In this example, VASP and PBEsol were used to calculate the Poisson's ratio, volume per atom and refractive index for 16 crystals that contain silicon, and the results are collected in the table below.

```
crystal,structure,Poisson's ratio,volume per atom (Å³),long-wavelength refractive index
InSiCN,P3m1,0.2587,12.544,2.703
SiO2,P3_121,0.0373,12.897,1.575
Na2CdSiS4,I-42m,0.4172,23.940,2.086
ZnSiO3,R-3,0.3499,9.034,1.953
Mg3SiGe2P3N3,P31m,0.2891,16.355,2.796
Na4SiGeO6,Cm,0.2805,13.418,1.608
Si4SnC5,I-4,0.1868,11.269,2.791
HfSiSn2O8,Immm,0.3048,11.162,2.097
Tl2SiF6,Fm-3m,0.3843,16.457,1.637
TiSiO4,Pmn2_1,0.2512,9.101,2.366
Ga2Si2O7,C2/m,0.3522,10.415,1.861
ZrHfSiGeO8,I-4m2,0.3080,11.300,2.057
SiGeSn2O8,Imm2,0.2972,10.430,2.075
SiCO4,I4_1md,0.3033,9.505,1.751
SiGeSn2O8,I-4,0.3679,10.086,2.189
Si3Ge2SnN8,Pm,0.2868,11.905,2.223
```

Among these crystals, Na2CdSiS4 has the highest Poisson's ratio (0.4172). The lowest value, 0.0373, is found for SiO2. In this set of crystals, the Poisson's ratio does not tell us much about the refractive index. The two show no clear connection. Look at Mg3SiGe2P3N3 next to Si3Ge2SnN8. Both have about the same Poisson's ratio (0.2891 against 0.2868), but the refractive index is 2.796 for Mg3SiGe2P3N3 and 2.223 for Si3Ge2SnN8.